For 9 films that contain gold, the density of states near the Fermi level, work function and surface energy were computed with PBEsol in VASP. The table shows them.

| crystal | crystal structure | film | DOS within 0.2 eV of the Fermi level (states/eV per atom) | work function (eV) | surface energy (J/m²) |
|---|---|---|---|---|---|
| In4Au(100) | C2/m | 6.1 Å | 0.48 | 4.02 | 0.5 |
| Nb2Au3(110) | I4/mmm | 4.1 Å | 1.25 | 4.55 | 1.9 |
| LiAuSn2(10-10) | P-3m1 | 7.5 Å | 0.36 | 3.57 | 0.6 |
| SrAu2As2(100) | P4/nmm | 9.0 Å | 0.41 | 4.26 | 0.7 |
| Zr4AuP(101) | P4/mcc | 8.3 Å | 1.05 | 3.63 | 1.8 |
| Hf2Au(110) | I4/mmm | 6.8 Å | 1.50 | 3.92 | 2.1 |
| InAuSn(10-11) | R-3m | 8.0 Å | 0.34 | 4.20 | 0.7 |
| Au3Pt(010) | C2/m | 4.3 Å | 0.55 | 5.25 | 1.5 |
| AgAu2Sn(11-20) | P-6m2 | 8.4 Å | 0.26 | 4.27 | 0.5 |

- The mean surface energy is 0.6 J/m² for the 3 crystals that contain tin and 1.4 J/m² for the remainder.
- There is a tendency for the surface energy to be higher in crystals whose density of states near the Fermi level is higher.
- In4Au(100) and InAuSn(10-11) go against this. The density of states near the Fermi level of In4Au(100) is higher (0.48 states/eV per atom against 0.34 states/eV per atom), but its surface energy is lower (0.5 J/m² against 0.7 J/m²).